**A table of band gap and effective electron mass for crystals of space group R3m**

For 6 crystals of space group R3m, the band gap and effective electron mass were calculated with r2SCAN. The calculations were done in GPAW 26.7.0. The table shows the results. The mean atomic mass depends only on the chemical formula. It is therefore not a calculated property.

| crystal | band gap (eV) | mean atomic mass (u) | electron mass (mₑ) |
|---|---|---|---|
| Ca2ZrHfO6 | 4.5 | 44.59 | 0.565 |
| Cs2CdSeSO6 | 3.8 | 53.20 | 0.668 |
| Na2Li2SeS | 3.3 | 28.48 | 0.315 |
| ZnPbS2 | 1.2 | 84.17 | 0.325 |
| AlGa3SbP3 | 0.9 | 56.35 | 0.177 |
| Al2TeC | 0.4 | 48.39 | 0.306 |

The table spans values of the band gap from 0.4 eV to 4.5 eV. The top value is found for Ca2ZrHfO6. The bottom value is found for Al2TeC. The columns for band gap and effective electron mass show a trend. The effective electron mass mostly increases as the band gap increases. The trend does not hold for Ca2ZrHfO6 and Cs2CdSeSO6. Ca2ZrHfO6 has a band gap of 4.5 eV, while Cs2CdSeSO6 has 3.8 eV. However, Ca2ZrHfO6 has an effective electron mass of 0.565 mₑ, which is smaller than the 0.668 mₑ of Cs2CdSeSO6.

We should keep one limit in mind. These calculations cannot tell whether each crystal can actually be made. Some are only known on paper.